**Crystals of space group Pm-3n: lattice parameter a and density**

Below you'll find the lattice parameter a and density of 8 crystals of space group Pm-3n. Everything was calculated in Quantum ESPRESSO at the AM05 level.

| crystal | a (Å) | density (g/cm³) |
|---|---|---|
| AlRu3 | 4.781 | 10.03 |
| V3Si | 4.645 | 5.99 |
| AlMo3 | 4.915 | 8.81 |
| AlCu3 | 4.592 | 7.47 |
| Ta3Au | 5.174 | 17.74 |
| V3Ge | 4.698 | 7.22 |
| V3Pb | 4.950 | 9.86 |
| Ta3Sb | 5.238 | 15.36 |

Of all the crystals listed, Ta3Au comes out with the highest density, 17.74 g/cm³, while V3Si has the lowest, 5.99 g/cm³. Roughly speaking, crystals with a higher density tend to have a larger lattice parameter a too. AlRu3 and AlMo3 don't follow the trend. The density of AlRu3 is 10.03 g/cm³, that of AlMo3 8.81 g/cm³, yet AlRu3 has the smaller lattice parameter a: 4.781 Å against 4.915 Å.